This table holds the density of states near the Fermi level and work function that I calculated for 6 films that contain tin. The calculations were done with PBE+D3 in GPAW. For the structures, I used those obtained earlier by relaxation with PBEsol.

```
crystal	crystal structure	film	DOS within 0.2 eV of the Fermi level (states/eV per atom)	work function (eV)
SnP3(10-11)	R-3m	5.4 Å	0.259	3.996
Ag3Sn(100)	Pmmn	9.5 Å	0.269	4.437
SnGeSiC(11-20)	P3m1	5.6 Å	0.341	4.808
Li2AuSn(110)	F-43m	4.6 Å	0.380	3.713
Cd2SnTeSe2(11-20)	P-3m1	6.3 Å	0.391	4.463
CuSn4(110)	Ccce	11.1 Å	0.453	4.031
```

Comparing the work function with the density of states near the Fermi level, I find no consistent pattern. I obtain almost equal work functions for SnP3(10-11) and CuSn4(110), 3.996 eV and 4.031 eV, yet a density of states near the Fermi level of 0.259 states/eV per atom for SnP3(10-11) and 0.453 states/eV per atom for CuSn4(110).